### Computed density and mean nearest-neighbour distance of crystals that contain oxygen

The table below lists the density and mean nearest-neighbour distance of 10 crystals that contain oxygen. All values were calculated with PET-MAD-S 1.6 in UPET 0.3.1.

```
crystal,density (g/cm³),mean nearest-neighbour distance (Å)
VTlO3 (Pbcm),6.0,1.89
Ti2N2O (I4/mmm),3.3,1.89
Li8SO3 (Pm-3m),1.9,2.09
CrW2TeO12 (Pm),5.7,1.78
Zr2HfNbO8 (P-4m2),7.3,2.06
MgZn3O4 (Pm),5.0,1.97
CrWO6 (P42_12),5.1,1.74
BaMoO4 (I4_1/a),4.9,1.94
La4SeS3O4 (Cm),5.6,2.32
HfGeO4 (P2/c),7.2,1.91
```

Of the crystals listed, La4SeS3O4 has the largest mean nearest-neighbour distance, at 2.32 Å, and CrWO6 has the smallest mean nearest-neighbour distance, at 1.74 Å. For these crystals the density and the mean nearest-neighbour distance appear unrelated, at least in any way that is clear from the table.